**Computed effective hole mass, lattice parameter b, formation energy and mean nearest-neighbour distance, crystals of space group C222 that contain arsenic**

Given: the effective hole mass, lattice parameter b, formation energy and mean nearest-neighbour distance of 7 crystals of space group C222 that contain arsenic, as calculated with LDA in CP2K.

| crystal | hole mass (mₑ) | b (Å) | formation energy (eV/atom) | mean nearest-neighbour distance (Å) |
|---|---|---|---|---|
| Al4Ga2As4PN | 0.2 | 15.91 | -0.5354 | 2.220 |
| Ga6AsP5 | 0.2 | 16.31 | -0.4084 | 2.347 |
| Al6AsP5 | 0.3 | 16.38 | -0.6123 | 2.358 |
| Al6SbAs4P | 0.3 | 17.00 | -0.4532 | 2.425 |
| Al5InAs6 | 0.3 | 17.08 | -0.4473 | 2.451 |
| AlGaIn4As2P4 | 0.1 | 17.35 | -0.2892 | 2.467 |
| In6AsP5 | 0.1 | 17.61 | -0.2166 | 2.536 |

In6AsP5 has the largest lattice parameter b in the table, 17.61 Å. Al4Ga2As4PN has the smallest lattice parameter b, 15.91 Å. The mean nearest-neighbour distance and the lattice parameter b put the crystals in one and the same order.